Calculations with PBEsol in VASP provided the distance to the site's neighbours and change in volume per atom of the 10 point defects in crystals that contain scandium listed here.

```json
[
  {"crystal": "ScFeBi2O6", "crystal structure": "R3", "defect": "Cd-doped, cell of 30 atoms", "mean distance to neighbours (Å)": 2.38, "change in volume (%)": -2.865},
  {"crystal": "Y2Sc3N5", "crystal structure": "I4/mmm", "defect": "20% O", "mean distance to neighbours (Å)": 2.30, "change in volume (%)": -0.869},
  {"crystal": "ScIr2", "crystal structure": "cubic Laves", "defect": "Nb-doped, cell of 24 atoms", "mean distance to neighbours (Å)": 3.04, "change in volume (%)": -0.464},
  {"crystal": "Y3Sc2InN6", "crystal structure": "P3m1", "defect": "Hf-doped, cell of 36 atoms", "mean distance to neighbours (Å)": 2.23, "change in volume (%)": -0.100},
  {"crystal": "ScTi3N4", "crystal structure": "Cmmm", "defect": "12.5% C", "mean distance to neighbours (Å)": 2.13, "change in volume (%)": 0.871},
  {"crystal": "Sc3InN4", "crystal structure": "Pm-3m", "defect": "12.5% C", "mean distance to neighbours (Å)": 2.28, "change in volume (%)": 1.184},
  {"crystal": "ScN", "crystal structure": "I4/mmm", "defect": "Si-doped, −1% biaxial strain in the (001) plane, cell of 32 atoms", "mean distance to neighbours (Å)": 2.40, "change in volume (%)": 2.175},
  {"crystal": "Y2Sc4InN7", "crystal structure": "I4mm", "defect": "25% Sn", "mean distance to neighbours (Å)": 2.37, "change in volume (%)": 2.836},
  {"crystal": "Sc2CdS4", "crystal structure": "spinel", "defect": "12.5% Sb", "mean distance to neighbours (Å)": 2.82, "change in volume (%)": 4.192},
  {"crystal": "ScAlGaN3", "crystal structure": "I4mm", "defect": "6.67% S, −2% biaxial strain in the (001) plane", "mean distance to neighbours (Å)": 2.35, "change in volume (%)": 5.587}
]
```

In this set, Cd-doped ScFeBi2O6 has the smallest change in volume per atom, -2.865 %, and ScAlGaN3 with 6.67% S the largest, 5.587 %. A plot of the change in volume per atom against the distance to the site's neighbours would show no clear trend for this set. A similar distance to the site's neighbours does not imply a similar change in volume per atom: Cd-doped ScFeBi2O6 and ScAlGaN3 with 6.67% S have 2.38 Å and 2.35 Å in the first, but -2.865 % and 5.587 % in the second.